Calculated electron affinity and minimum direct gap for films with (110) faces

What follows is a table of 7 films with (110) faces. For each, the electron affinity and minimum direct gap come from calculations with r2SCAN+D3(BJ), carried out in GPAW 26.7.0. Before these calculations, each structure was relaxed with another method, PBE.

| crystal | crystal structure | film | electron affinity (eV) | minimum direct gap (eV) |
|---|---|---|---|---|
| ZnGeP2(110) | I-42d | 5.8 Å | 5.165 | 0.59 |
| CuInS2(110) | I-42d | 7.9 Å | 4.363 | 0.87 |
| GaCuSe2(110) | I-42d | 8.0 Å | 4.073 | 1.25 |
| GaSb(110) | zinc blende | 8.8 Å | 4.036 | 1.16 |
| AlN(110) | zinc blende | 7.8 Å | 2.877 | 3.27 |
| LiI(110) | rock salt | 17.0 Å | 1.706 | 4.49 |
| BaO(110) | rock salt | 11.9 Å | 0.759 | 2.18 |

The minimum direct gap and the electron affinity are broadly linked in an inverse way, in that crystals with a larger minimum direct gap mostly show a smaller electron affinity. Compare GaCuSe2(110) and GaSb(110): the minimum direct gap is larger for GaCuSe2(110) (1.25 eV, against 1.16 eV), while the electron affinity is larger (4.073 eV, against 4.036 eV). Of all the crystals in the table, LiI(110) has the largest minimum direct gap, at 4.49 eV, and ZnGeP2(110) has the smallest, at 0.59 eV.